## Elastic constant C13 and minimum direct gap computed for crystals of space group P6_3mc

We calculated the elastic constant C13 and minimum direct gap of 9 crystals of space group P6_3mc with PBEsol, using GPAW, and the results are collected in the following table.

```
crystal  C13 (GPa)  minimum direct gap (eV)
CaAlSbO      29.83                      1.3
KSnAs        15.77                      0.5
CaAlAsO      41.23                      2.3
CaAlBiO      25.52                      0.7
H4NF         30.54                      6.6
CaAlPO       49.49                      2.9
NaSnP        15.88                      1.2
RbSnAs       15.90                      0.5
MgZnSe2      35.87                      1.6
```

Down the group, the minimum direct gap decreases at each step: CaAlPO 2.9 eV, CaAlAsO 2.3 eV, CaAlSbO 1.3 eV, CaAlBiO 0.7 eV. The data suggest that the minimum direct gap is generally larger in crystals whose elastic constant C13 is higher. An exception is CaAlAsO: its elastic constant C13 (41.23 GPa) is higher than that of H4NF (30.54 GPa), yet its minimum direct gap (2.3 eV) is smaller than that of H4NF (6.6 eV).